**Calculated longitudinal speed of sound, volume per atom and lattice parameter b of crystals of space group P-1**

The table lists 10 crystals of space group P-1 with their longitudinal speed of sound, volume per atom and lattice parameter b. We calculate all values with PET-MAD-S 1.6 in UPET.

| crystal | longitudinal speed of sound (km/s) | volume per atom (Å³) | b (Å) |
|---|---|---|---|
| VCdAsO6 | 4.7 | 12.0 | 7.089 |
| KTlAs2F12 | 2.8 | 14.5 | 4.907 |
| HfSiGePbO8 | 6.8 | 10.8 | 5.515 |
| RbKAs2F12 | 3.1 | 14.4 | 4.901 |
| ZrHfSiGeO8 | 8.0 | 10.6 | 5.484 |
| LuAgSb4O12 | 5.1 | 13.7 | 6.815 |
| LuAgAs4O12 | 3.9 | 13.9 | 6.507 |
| V2GaInO8 | 6.4 | 10.5 | 5.604 |
| TaVS5 | 5.1 | 19.0 | 6.860 |
| HfNF | 4.5 | 13.5 | 5.570 |

The table shows a trend. The volume per atom is usually smaller in crystals whose longitudinal speed of sound is higher. An exception is TaVS5 against LuAgAs4O12: TaVS5 has the higher longitudinal speed of sound of the two (5.1 km/s against 3.9 km/s), yet its volume per atom of 19.0 Å³ is larger than that of LuAgAs4O12 (13.9 Å³). Group the crystals. Those that contain arsenic (4 of them) average 3.6 km/s in longitudinal speed of sound. The remaining ones average 6.0 km/s.